### The Fermi velocity and degree of spin polarisation near the Fermi level of crystals of the Cu3Au type from calculation

Listed in the table are the Fermi velocity and degree of spin polarisation near the Fermi level of 10 crystals of the Cu3Au type, computed with r2SCAN using the GPAW code. Keep in mind that a different method, PBEsol, was used to relax the crystal structures before these calculations were done.

```
crystal  mean Fermi velocity (×10⁵ m/s)  degree of spin polarisation (%)
Ni3Pt                             3.065                               75
VPd3                              3.013                               68
AlNi3                             3.268                               61
VPt3                              3.167                               61
AlFe3                             3.644                               47
Fe3Sb                             4.922                               34
FePt3                             4.387                               23
CoPt3                             4.240                               17
Fe3Ge                             4.695                                7
Fe3Si                             3.907                                2
```

Ni3Pt stands out with the highest degree of spin polarisation near the Fermi level in the table (75 %), while the lowest degree of spin polarisation near the Fermi level belongs to Fe3Si (2 %). Crystals with a higher Fermi velocity tend to have a lower degree of spin polarisation near the Fermi level, although the trend is not strict. Look at Fe3Sb and Fe3Si to see that the rule is not strict: Fe3Sb has a higher Fermi velocity (4.922 ×10⁵ m/s against 3.907 ×10⁵ m/s), but a higher degree of spin polarisation near the Fermi level (34 % against 2 %). It helps to split the table in two. Of the crystals, 5 contain iron, and their mean degree of spin polarisation near the Fermi level is 23 %, whereas the other crystals have a mean of 56 %.